### Calculated maximum zone-centre phonon frequency without LO shift, elastic constant C13 and elastic constant C12 for crystals that contain silicon

We used SevenNet with SevenNet-0 to calculate the maximum zone-centre phonon frequency without LO shift, elastic constant C13 and elastic constant C12 of 16 crystals that contain silicon, and the table summarizes what came out.

| crystal | max. phonon at Γ, no LO shift (cm⁻¹) | C13 (GPa) | C12 (GPa) |
|---|---|---|---|
| ZrSi5Ge3C3 (P3m1) | 805.29 | 108.7 | 77.8 |
| CoPtRu2Si8 (R-3m) | 354.01 | 156.0 | 150.5 |
| SiSn3O8 (R-3) | 700.38 | 106.2 | 166.7 |
| ZnCuSi (P-62m) | 301.57 | 97.8 | 113.1 |
| La2Ti3AuSi4 (P-4m2) | 353.99 | 89.8 | 88.6 |
| Ru6Si2B (P-62m) | 530.48 | 230.0 | 199.4 |
| HfCoPtSi2 (I-4m2) | 544.99 | 192.9 | 198.1 |
| Ti2TaSi2 (P4/mbm) | 412.81 | 122.4 | 125.9 |
| La2NiSiO6 (P4/mmm) | 828.13 | 115.9 | 100.6 |
| Ca2MnFeSi2 (P-4m2) | 364.42 | 25.6 | 24.7 |
| NbSiC2 (P6_3mc) | 790.13 | 139.7 | 135.9 |
| HfSi4Ge5 (I-4m2) | 348.02 | 71.0 | 55.2 |
| W3MoSi7Ge (I4mm) | 335.59 | 163.0 | 143.1 |
| Pd2Si (P6_3/mmc) | 263.59 | 139.4 | 265.6 |
| HfSi3C4 (P3m1) | 849.24 | 130.9 | 138.7 |
| NbFe6Si6 (P6/mmm) | 409.93 | 128.2 | 168.6 |

HfSi3C4 stands out with the highest maximum zone-centre phonon frequency without LO shift, 849.24 cm⁻¹, whereas the lowest value, 263.59 cm⁻¹, is found for Pd2Si. No consistent trend links the maximum zone-centre phonon frequency without LO shift to the elastic constant C13 in these data. CoPtRu2Si8 and HfSi4Ge5 have nearly the same maximum zone-centre phonon frequency without LO shift (354.01 cm⁻¹ and 348.02 cm⁻¹), yet their elastic constant C13 differs clearly, 156.0 GPa against 71.0 GPa. The mean maximum zone-centre phonon frequency without LO shift is 814.89 cm⁻¹ among the 3 crystals that contain carbon and 442.15 cm⁻¹ among those that do not.